**Calculated lattice parameter c, density and minimum optical phonon frequency of crystals of the WC type**

The table gives calculated values for 9 crystals of the WC type. It shows the lattice parameter c, density and minimum optical phonon frequency. We used PET-OMat-S in UPET for all of them.

| crystal | c (Å) | density (g/cm³) | min. optical phonon at Γ (cm⁻¹) |
|---|---|---|---|
| WC | 2.851 | 15.4 | 565.93 |
| NbN | 2.894 | 8.0 | 520.39 |
| AlRh | 3.899 | 7.6 | 218.62 |
| AlPt | 3.946 | 12.1 | 191.63 |
| CoRh | 4.168 | 10.6 | 162.85 |
| PtMo | 4.499 | 15.6 | 142.55 |
| CoPt | 4.257 | 15.5 | 140.39 |
| ZnPt | 4.193 | 14.4 | 108.58 |
| TiC | 2.712 | 4.6 | -120.74 |

Crystals with a larger lattice parameter c mostly have a higher density as well. This is a trend, not a strict rule. CoRh does not fit the trend when compared with WC. It has the larger lattice parameter c of the two (4.168 Å and 2.851 Å). However, its density is lower (10.6 g/cm³ and 15.4 g/cm³). For lattice parameter c, WC and NbN are almost equal (2.851 Å and 2.894 Å). For density, they are clearly apart (15.4 g/cm³ and 8.0 g/cm³). The table lists the phonon frequencies. Negative numbers here mean imaginary frequencies. So a negative entry tells us that the structure is not stable in this form.